For 13 crystals of space group P4/mmm we have calculated the mean nearest-neighbour distance and formation energy with PBEsol, using VASP 6.6.1, and the results are collected in the following table. The column for the mean atomic mass requires no calculation, as it is given by the formula of each crystal.

| crystal | mean atomic mass (u) | mean nearest-neighbour distance (Å) | formation energy (eV/atom) |
|---|---|---|---|
| YbNb2O6 | 50.54 | 2.02 | -3.040 |
| Ba2MgCrO6 | 44.70 | 2.06 | -2.342 |
| Ba2Ca2Cu3HgO8 | 54.63 | 2.10 | -1.783 |
| Ba2GeSnO6 | 56.20 | 2.13 | -2.264 |
| GaPb2BiO6 | 78.91 | 2.14 | -1.182 |
| Ba2LaAg3O6 | 69.43 | 2.23 | -1.688 |
| YScIn2N4 | 52.44 | 2.28 | -0.859 |
| Ca2Cd2SO3 | 48.13 | 2.31 | -1.723 |
| Fe5Co4Pd | 62.14 | 2.44 | -0.011 |
| Ti2TaNbRu4 | 96.73 | 2.68 | -0.495 |
| Ge2SnS3 | 60.02 | 2.68 | -0.302 |
| InAuPd6 | 118.79 | 2.78 | -0.254 |
| Tl2GeSnCl6 | 81.28 | 2.81 | -0.904 |

Of the crystals in the table, Tl2GeSnCl6 has the largest mean nearest-neighbour distance, 2.81 Å, and YbNb2O6 the smallest, 2.02 Å. We can see a general tendency here: where the mean nearest-neighbour distance is larger, the formation energy is mostly higher as well. Looking closely, Tl2GeSnCl6 and Fe5Co4Pd do not fit the pattern. The mean nearest-neighbour distance is 2.81 Å for Tl2GeSnCl6 and 2.44 Å for Fe5Co4Pd, while the formation energy is -0.904 eV/atom for Tl2GeSnCl6 and -0.011 eV/atom for Fe5Co4Pd, so the formation energy of Tl2GeSnCl6 is lower.